Formation energy, net spin moment per atom and degree of spin polarisation near the Fermi level for crystals with the Heusler structure

The data set covers 7 crystals with the Heusler structure. For each crystal it gives formation energy, net spin moment per atom and degree of spin polarisation near the Fermi level, calculated with r2SCAN+rVV10 using the unnamed code.

\begin{tabular}{lrrr}
\hline
crystal & formation energy (eV/atom) & net moment per atom (μB) & degree of spin polarisation (\%) \\
\hline
MnRh2Sn & -0.6320 & 1.26 & 58.91 \\
MnNi2Sn & -0.2810 & 1.11 & 25.07 \\
MnAg2Sn & 0.0565 & 1.08 & 23.80 \\
TmInAu2 & -0.6656 & 0.41 & 81.31 \\
Li2TmIn & -0.2772 & 0.41 & 88.42 \\
TmInAg2 & -0.3073 & 0.40 & 83.68 \\
AlFe2Mo & 0.0129 & 0.23 & 90.58 \\
\hline
\end{tabular}

The formation energy ranges from -0.6656 eV/atom for TmInAu2 to 0.0565 eV/atom for MnAg2Sn. No clear trend links formation energy and net spin moment per atom in these data. MnNi2Sn and Li2TmIn have nearly the same formation energy, -0.2810 eV/atom and -0.2772 eV/atom. Their net spin moments per atom differ clearly, at 1.11 μB and 0.41 μB.